### Films with (11-20) faces that contain tin, band gap, ionisation energy and electron affinity

For 13 films with (11-20) faces that contain tin I calculated the band gap, ionisation energy and electron affinity with PBE, using SIESTA. The results are in the table below. All structures come from an earlier relaxation with PBEsol.

| crystal | crystal structure | film | band gap (eV) | ionisation energy (eV) | electron affinity (eV) |
|---|---|---|---|---|---|
| Si2Ge3Sn(11-20) | P3m1 | 4.1 Å, H-capped | 2.140 | 4.91 | 2.77 |
| SiGe2Sn(11-20) | R3m | 4.1 Å, H-capped | 2.017 | 4.88 | 2.87 |
| SrMoSnO6(11-20) | P312 | 10.7 Å | 1.499 | 6.72 | 5.23 |
| CdSnO3(11-20) | R-3 | 5.5 Å | 1.408 | 6.60 | 5.20 |
| Si2Sn(11-20) | P3m1 | 8.2 Å, H-capped | 1.238 | 4.59 | 3.35 |
| SiGeSn(11-20) | P3m1 | 8.3 Å, H-capped | 1.138 | 4.51 | 3.37 |
| Si2GeSn(11-20) | R3m | 10.2 Å, H-capped | 0.997 | 4.41 | 3.42 |
| SnGeSiC(11-20) | R3m | 3.7 Å | 0.836 | 4.78 | 3.94 |
| GeSn(11-20) | P3m1 | 8.6 Å, H-capped | 0.734 | 4.45 | 3.72 |
| Ge2Sn3C(11-20) | P3m1 | 4.1 Å | 0.415 | 4.39 | 3.97 |
| Si3GeSnC3(11-20) | R3m | 6.7 Å | 0.230 | 4.43 | 4.20 |
| GeSn2C(11-20) | R3m | 5.9 Å | 0.198 | 4.21 | 4.01 |
| Si2GeSnC2(11-20) | P3m1 | 7.0 Å | 0.000 | 4.28 | 4.16 |

Band gap ranges from 0.000 eV for Si2GeSnC2(11-20) up to 2.140 eV for Si2Ge3Sn(11-20). Crystals with a larger band gap mostly have a higher ionisation energy as well, though not in every case.

Si2Ge3Sn(11-20) does not fit the trend. Compared with SrMoSnO6(11-20), its band gap is larger (2.140 eV against 1.499 eV), while its ionisation energy is lower (4.91 eV against 6.72 eV). Averaged over the 5 crystals that contain carbon, the band gap is 0.336 eV, against 1.396 eV for the rest.